The following table gives mean nearest-neighbour distance, energy above the bulk and layer spacing for 6 sheets that contain indium. The values were obtained from r2SCAN+rVV10 calculations performed with VASP.

```json
[
  {"crystal": "GaInSe3", "form": "2 layers", "mean nearest-neighbour distance (Å)": 2.4906, "energy above the bulk (J/m²)": 0.37, "layer spacing (Å)": 9.6322},
  {"crystal": "InGeSbTe4", "form": "2 layers", "mean nearest-neighbour distance (Å)": 2.9466, "energy above the bulk (J/m²)": 0.35, "layer spacing (Å)": 13.6748},
  {"crystal": "GaInS2", "form": "2 layers", "mean nearest-neighbour distance (Å)": 2.4293, "energy above the bulk (J/m²)": 0.26, "layer spacing (Å)": 7.8974},
  {"crystal": "In2SeS", "form": "2 layers", "mean nearest-neighbour distance (Å)": 2.5644, "energy above the bulk (J/m²)": 0.25, "layer spacing (Å)": 8.3634},
  {"crystal": "InSe", "form": "3 layers", "mean nearest-neighbour distance (Å)": 2.6458, "energy above the bulk (J/m²)": 0.24, "layer spacing (Å)": 8.4865},
  {"crystal": "InTe", "form": "2 layers", "mean nearest-neighbour distance (Å)": 2.8151, "energy above the bulk (J/m²)": 0.23, "layer spacing (Å)": 8.9977}
]
```

The largest mean nearest-neighbour distance in the table belongs to InGeSbTe4 (2.9466 Å). The smallest belongs to GaInS2 (2.4293 Å). As a rule, though not without exception, the crystals with a larger layer spacing also show a larger mean nearest-neighbour distance. The tendency does not hold for GaInSe3 compared with InSe. Although the layer spacing of GaInSe3 is larger, 9.6322 Å as opposed to 8.4865 Å, its mean nearest-neighbour distance of 2.4906 Å is smaller than the 2.6458 Å of InSe.